## Crystals that contain titanium: electronic permittivity, maximum zone-centre phonon frequency without LO shift, formation energy and birefringence

All values in the following table come from PBE calculations in VASP and give the electronic permittivity, maximum zone-centre phonon frequency without LO shift, formation energy and birefringence of 6 crystals that contain titanium.

| crystal | structure | electronic relative permittivity | max. phonon at Γ, no LO shift (cm⁻¹) | formation energy (eV/atom) | birefringence, extraordinary less ordinary index |
|---|---|---|---|---|---|
| BaTiO3 | R3m | 5.5 | 540 | -3.098 | -0.15 |
| TiPtGe | half-Heusler | 19.8 | 236 | -0.866 | 0.00 |
| La2MgTiO6 | R-3 | 5.2 | 691 | -3.282 | -0.07 |
| NaTi2BiO6 | R3 | 6.4 | 775 | -2.438 | -0.26 |
| SrTiO3 | cubic perovskite | 6.4 | 509 | -3.161 | 0.00 |
| TiO2 | P4_2/nmc | 7.9 | 633 | -2.932 | -0.48 |

The electronic permittivity and the formation energy broadly move together here, with a higher electronic permittivity typically paired with a higher formation energy. SrTiO3 and BaTiO3 break the pattern: SrTiO3 has the higher electronic permittivity of the two (6.4 versus 5.5), and still its formation energy (-3.161 eV/atom) is lower than that of BaTiO3 (-3.098 eV/atom). TiPtGe shows the highest formation energy in this set, -0.866 eV/atom, and La2MgTiO6 the lowest, -3.282 eV/atom.